**Calculated lattice parameter c and maximum zone-centre phonon frequency without LO shift for crystals of space group P-4m2**

The table lists the lattice parameter c and maximum zone-centre phonon frequency without LO shift of 7 crystals of space group P-4m2, calculated with rVV10 in the unnamed plane-wave code.

```
crystal  c (Å)  max. phonon at Γ, no LO shift (cm⁻¹)
Pb2TeO    4.24                                 131.1
Pb2SeO    4.15                                 156.8
CdCoSe2   5.17                                 191.8
Pb2SO     4.19                                 230.2
ZnCoSe2   5.44                                 232.4
CoCuSe2   5.40                                 238.1
SiGe3     5.70                                 376.3
```

The lattice parameter c tended to rise with the maximum zone-centre phonon frequency without LO shift. The tendency did not hold for Pb2SeO compared with Pb2TeO: with a higher maximum zone-centre phonon frequency without LO shift (156.8 cm⁻¹ against 131.1 cm⁻¹), Pb2SeO had a smaller lattice parameter c, 4.15 Å against 4.24 Å. The 3 crystals that contain lead had a mean maximum zone-centre phonon frequency without LO shift of 172.7 cm⁻¹, compared with 259.6 cm⁻¹ for the others.